# Data on crystals of three elements: minimum direct gaps

This table collects calculated minimum direct gaps for 13 crystals of three elements, obtained with LDA as implemented in SIESTA. The crystal structures were relaxed with HSE06 before these calculations. Mean atomic masses were obtained from the formulas, not from the calculations.

```
crystal           minimum direct gap (eV)  mean atomic mass (u)
MgWN2 (P6_3/mmc)                      1.7                    59
CdGeP2 (I-42d)                        0.7                    62
Mg2CdSe3 (Cc)                         1.8                    66
MgZrO3 (Imma)                         3.0                    33
BaMg2As2 (P-3m1)                      1.4                    67
MgCN2 (R-3m)                          4.5                    16
GaAlAs2 (I-42d)                       1.2                    62
Sc2CdO4 (R3m)                         2.2                    38
PbZrO3 (Imma)                         2.2                    69
ZnGeO3 (Pnma)                         2.1                    37
BaGeF6 (R-3m)                         5.6                    40
GaAgTe2 (I-42d)                       0.2                   108
SrZrO3 (Imma)                         3.6                    45
```

Of all entries, BaGeF6 has the largest minimum direct gap (5.6 eV) and GaAgTe2 the smallest (0.2 eV). There is a tendency for the minimum direct gap to be smaller where the mean atomic mass is higher.

This does not hold for PbZrO3 and MgWN2. The mean atomic mass of PbZrO3 is higher (69 u against 59 u), while its minimum direct gap is larger (2.2 eV against 1.7 eV). BaGeF6 and MgZrO3 also depart from the tendency. The mean atomic mass of BaGeF6 is higher (40 u versus 33 u), but its minimum direct gap of 5.6 eV is larger than the 3.0 eV of MgZrO3.